Maximum atomic spin moment and gap between filled and empty levels calculated for point defects in crystals that contain sodium

The table below lists the maximum atomic spin moment and gap between filled and empty levels of 6 point defects in crystals that contain sodium, all calculated with PBE in GPAW.

```
crystal,crystal structure,defect,max. spin moment of an atom (μB),gap between filled and empty levels (eV)
NaAlSi2O6,C2/c,"Al vacancy, cell of 39 atoms",0.31,0.00
NaInO2,R-3m,"Na vacancy, +2.4% biaxial strain in the (0001) plane, cell of 27 atoms",0.08,0.00
Cs2Na2PBr,P4mm,12.5% Pb,0.10,0.08
Na5MnO4,Pmn2_1,12.5% N,3.34,0.12
Na4Br3Cl,Pm-3m,8.33% Te,0.33,0.20
NaNO3,R-3c,"Hg-doped, cell of 40 atoms",0.34,0.23
```

On the whole, the gap between filled and empty levels was larger where the maximum atomic spin moment was larger, although the tendency was not strict. Against this tendency, the Al vacancy in NaAlSi2O6 had a larger maximum atomic spin moment than Cs2Na2PBr with 12.5% Pb (0.31 μB against 0.10 μB) but a gap between filled and empty levels that was smaller (0.00 eV against 0.08 eV).